### Computed effective electron mass, effective hole mass and density of some crystals that contain lead

The table collects calculated effective electron mass, effective hole mass and density for 10 crystals that contain lead. The method was PBE, and the program VASP 6.6.1.

| crystal | structure | electron mass (mₑ) | hole mass (mₑ) | density (g/cm³) |
|---|---|---|---|---|
| La2HfPbO6 | R-3 | 2.1 | 1.0 | 7.615 |
| BaMn2PbO6 | P-6m2 | 0.9 | 2.5 | 6.711 |
| ZrTi2Pb3O9 | P-3m1 | 0.7 | 0.5 | 7.895 |
| SrHgPbSe3 | P-6 | 0.5 | 0.7 | 5.114 |
| Pb2BrClF2 | P4mm | 0.5 | 1.3 | 7.034 |
| Cs2CdPbBr2Cl4 | P4/mmm | 0.4 | 0.4 | 4.138 |
| Si5SnPbC5 | P3 | 0.3 | 0.5 | 5.359 |
| Si3Pb2C5 | C2 | 0.3 | 0.5 | 7.021 |
| CaPbS2 | R-3m | 0.3 | 0.3 | 5.120 |
| SiGePb2C4 | P3m1 | 0.1 | 0.1 | 7.856 |

On the whole, the effective hole mass is larger where the effective electron mass is larger, though the tendency is not without exceptions. Compare Cs2CdPbBr2Cl4 with Si5SnPbC5. The effective electron mass of Cs2CdPbBr2Cl4 is 0.4 mₑ, that of Si5SnPbC5 0.3 mₑ, and yet the effective hole mass of Cs2CdPbBr2Cl4 (0.4 mₑ) is smaller than that of Si5SnPbC5 (0.5 mₑ). The effective electron mass ranges from 0.1 mₑ for SiGePb2C4 to 2.1 mₑ for La2HfPbO6. If we separate the 3 crystals that contain oxygen from the rest, we find a mean effective electron mass of 1.2 mₑ for them and of 0.3 mₑ for the others.